# Volume per atom and density in crystals that contain lead

Calculations with AM05, performed in VASP, provide the volume per atom and density of 13 crystals that contain lead, which are shown in the table. While the other quantities were calculated, the mean atomic mass is obtained simply from the formula.

| crystal | structure | volume per atom (Å³) | density (g/cm³) | mean atomic mass (u) |
|---|---|---|---|---|
| Pb3Te2S | I4/mmm | 31.2 | 8.06 | 151.48 |
| YPb3 | Cu3Au type | 27.9 | 10.59 | 177.63 |
| SnPbSe2 | R-3m | 27.5 | 7.31 | 120.96 |
| Pb7Se3S4 | R3m | 27.0 | 7.99 | 129.68 |
| CaPbP | P-6m2 | 26.2 | 5.87 | 92.75 |
| LaPbP | P-6m2 | 26.2 | 7.98 | 125.69 |
| Ge7Pb | Pmm2 | 25.3 | 5.88 | 89.45 |
| Rb2PbO3 | Cmcm | 20.7 | 5.69 | 71.02 |
| Si2Ge2PbC | P3m1 | 18.3 | 6.37 | 70.11 |
| ZrTiPb2O6 | P4mm | 13.7 | 7.89 | 64.95 |
| CaZr2PbO6 | I-42m | 13.5 | 6.47 | 52.57 |
| PbTiO3 | cubic perovskite | 12.0 | 8.37 | 60.61 |
| CaTi2PbO6 | I-42m | 11.6 | 6.27 | 43.90 |

The largest volume per atom in the table belongs to Pb3Te2S (31.2 Å³), while CaTi2PbO6 has the smallest (11.6 Å³). Crystals with a higher mean atomic mass tend to have a larger volume per atom as well, although the relation is not strict. Not every pair follows this rule. With 177.63 u against 151.48 u, YPb3 has a higher mean atomic mass than Pb3Te2S, but its volume per atom is smaller: 27.9 Å³ compared with 31.2 Å³. If the table is divided into the 3 crystals that contain titanium and the others, the mean volume per atom of the two groups is 12.4 Å³ and 24.4 Å³ respectively.